**Crystals of space group Imma: computed band gaps**

The table lists band gaps for 10 crystals of space group Imma, calculated at the LDA level with CP2K. All crystal structures are those relaxed with r2SCAN before the present runs. Mean atomic masses are taken from the formulas, not from the calculations.

| crystal | mean atomic mass (u) | band gap (eV) |
|---|---|---|
| MgHgTe2 | 120.02 | 0.0 |
| TiCrCuS4 | 41.66 | 0.0 |
| Zr3TiN4 | 47.20 | 0.0 |
| KHg2 | 146.76 | 0.0 |
| SnSeS | 76.58 | 0.3 |
| SiGe2 | 57.78 | 0.4 |
| Al2CdS2O2 | 37.50 | 0.9 |
| ZnAlInO4 | 38.74 | 2.1 |
| ZnAlGaO4 | 32.30 | 3.2 |
| ScZnAlO4 | 28.76 | 3.3 |

For the 3 crystals that contain zinc, the mean band gap comes to 2.9 eV, while the other crystals give 0.2 eV. A higher mean atomic mass generally goes with a smaller band gap across these crystals. SnSeS and TiCrCuS4 go against this tendency: SnSeS has the higher mean atomic mass (76.58 u against 41.66 u), yet its band gap is larger (0.3 eV against 0.0 eV).

With LDA, calculated band gaps usually fall short of measured ones.